# Table of band gap, work function, mean nearest-neighbour distance and energy above the bulk for sheets that contain selenium

For 7 sheets that contain selenium, the band gap, work function, mean nearest-neighbour distance and energy above the bulk were calculated with PBE+D3(BJ) in VASP 6.6.1. The results are listed in the table below.

```
crystal	form	band gap (eV)	work function (eV)	mean nearest-neighbour distance (Å)	energy above the bulk (J/m²)
Mo3Se4	2 layers	0.000	4.7	2.53	0.615
Hf2TiTe3Se3	single layer	0.000	4.9	2.68	0.490
ZrHf2Te2Se4	single layer	0.000	4.9	2.71	0.439
CoSe	single layer	0.000	4.3	2.31	0.679
TiMoSe4	4 layers	0.000	5.6	2.53	0.589
Hf3TaSe7S	single layer	0.000	5.0	2.59	0.471
Ta2SnSe6	single layer	0.000	5.1	2.64	0.515
```

Of the crystals listed, ZrHf2Te2Se4 has the largest mean nearest-neighbour distance, 2.71 Å, and CoSe has the smallest, 2.31 Å. Crystals with a larger mean nearest-neighbour distance tend to have a lower energy above the bulk. Hf2TiTe3Se3 and Hf3TaSe7S run against this tendency. Although the mean nearest-neighbour distance of Hf2TiTe3Se3 is larger, 2.68 Å as against 2.59 Å, its energy above the bulk (0.490 J/m²) is higher than that of Hf3TaSe7S (0.471 J/m²).